Calculated band gap, electron affinity and surface energy for films that contain fluorine

We calculated band gap, electron affinity and surface energy for 8 films that contain fluorine with PBE in Quantum ESPRESSO 7.5, and the results are collected in the table below.

```json
[
  {"crystal": "Rb2SnF6(10-10)", "crystal structure": "P-3m1", "film": "10.7 Å", "band gap (eV)": 5.3, "electron affinity (eV)": 2.089, "surface energy (J/m²)": 0.157},
  {"crystal": "CdF2(111)", "crystal structure": "fluorite", "film": "15.9 Å", "band gap (eV)": 3.0, "electron affinity (eV)": 5.302, "surface energy (J/m²)": 0.324},
  {"crystal": "Rb2KCrF6(110)", "crystal structure": "Fm-3m", "film": "12.7 Å", "band gap (eV)": 2.0, "electron affinity (eV)": 2.059, "surface energy (J/m²)": 0.324},
  {"crystal": "Cs2GeF6(110)", "crystal structure": "Fm-3m", "film": "9.7 Å", "band gap (eV)": 5.8, "electron affinity (eV)": 2.235, "surface energy (J/m²)": 0.138},
  {"crystal": "KNaGeF6(110)", "crystal structure": "F-43m", "film": "8.8 Å", "band gap (eV)": 5.3, "electron affinity (eV)": 3.072, "surface energy (J/m²)": 0.296},
  {"crystal": "SrAgSeF(100)", "crystal structure": "P4/nmm", "film": "6.3 Å", "band gap (eV)": 0.6, "electron affinity (eV)": 3.081, "surface energy (J/m²)": 0.625},
  {"crystal": "LiHF2(11-20)", "crystal structure": "R-3m", "film": "6.1 Å", "band gap (eV)": 7.5, "electron affinity (eV)": 1.381, "surface energy (J/m²)": 0.232},
  {"crystal": "Na2ClF(110)", "crystal structure": "P4/mmm", "film": "10.6 Å", "band gap (eV)": 5.0, "electron affinity (eV)": 1.736, "surface energy (J/m²)": 0.037}
]
```

For surface energy, the range runs from 0.037 J/m² for Na2ClF(110) up to 0.625 J/m² for SrAgSeF(100). In most cases a larger band gap goes along with a lower surface energy. LiHF2(11-20) and Na2ClF(110) are a case where it does not hold. LiHF2(11-20) has 7.5 eV for band gap and Na2ClF(110) has 5.0 eV, yet the surface energy of LiHF2(11-20) is higher, at 0.232 J/m² against 0.037 J/m².